# Computed defect formation energy and maximum shift of a host atom of point defects in crystals that contain aluminium

The following table gives the defect formation energy and maximum shift of a host atom of 6 point defects in crystals that contain aluminium. The values are results of PET-OMat-S calculations carried out in UPET.

| crystal | crystal structure | defect | defect formation energy (eV) | max. shift of a host atom (Å) |
|---|---|---|---|---|
| AlBN2 | P3m1 | N vacancy (1-fold site), cell of 35 atoms | 3.499 | 0.27 |
| Al3Ga2InN6 | P3m1 | In-on-Al antisite (site 2 of 3), cell of 36 atoms | 3.075 | 0.21 |
| Al2CoNi | Pmma | Al-on-Ni antisite, cell of 32 atoms | 1.518 | 0.14 |
| AlInSbAs | P3m1 | In vacancy (next to 4 Sb), cell of 35 atoms | 1.208 | 0.64 |
| Al3Ga2Sb4P | R3m | Sb-on-Al antisite (next to 3 P and 1 Sb), cell of 30 atoms | 1.064 | 0.31 |
| AlGa3In2As6 | C2 | Al-on-In antisite (site 1 of 2), cell of 36 atoms | -0.452 | 0.15 |

The defect formation energy and the maximum shift of a host atom show no evident connection here. The In vacancy in AlInSbAs shows the largest maximum shift of a host atom in the table (0.64 Å), the Al-on-Ni antisite in Al2CoNi the smallest (0.14 Å). The defects are treated as neutral, and the pure elements serve as the reference for the atoms exchanged.